# Table of mean nearest-neighbour distance and surface energy: films with (0001) faces

We calculated the mean nearest-neighbour distance and surface energy of 9 films with (0001) faces with MACE-MPA-0 in MACE 0.3.16 and give the results in the table.

| crystal | crystal structure | film | mean nearest-neighbour distance (Å) | surface energy (J/m²) |
|---|---|---|---|---|
| ZnAg3(0001) | P6_3/mmc | 11.6 Å | 2.875 | 0.72 |
| Pd2Rh(0001) | CdI2 type | 13.5 Å | 2.759 | 1.32 |
| Rh(0001) | hcp | 10.8 Å | 2.712 | 1.83 |
| Ti(0001) | P6/mmm | 10.4 Å | 2.699 | 2.39 |
| TaGe2(0001) | P6_222 | 9.1 Å | 2.671 | 1.48 |
| Ru(0001) | hcp | 12.9 Å | 2.627 | 2.68 |
| Co(0001) | P6_3/mmc | 10.1 Å | 2.439 | 2.24 |
| SnO2(0001) | P3_221 | 6.4 Å | 2.006 | 0.62 |
| MgGeO3(0001) | R-3 | 18.3 Å | 1.916 | 1.02 |

Knowing the surface energy of a crystal in this set says little about its mean nearest-neighbour distance. The surface energy is highest for Ru(0001) (2.68 J/m²) and lowest for SnO2(0001) (0.62 J/m²).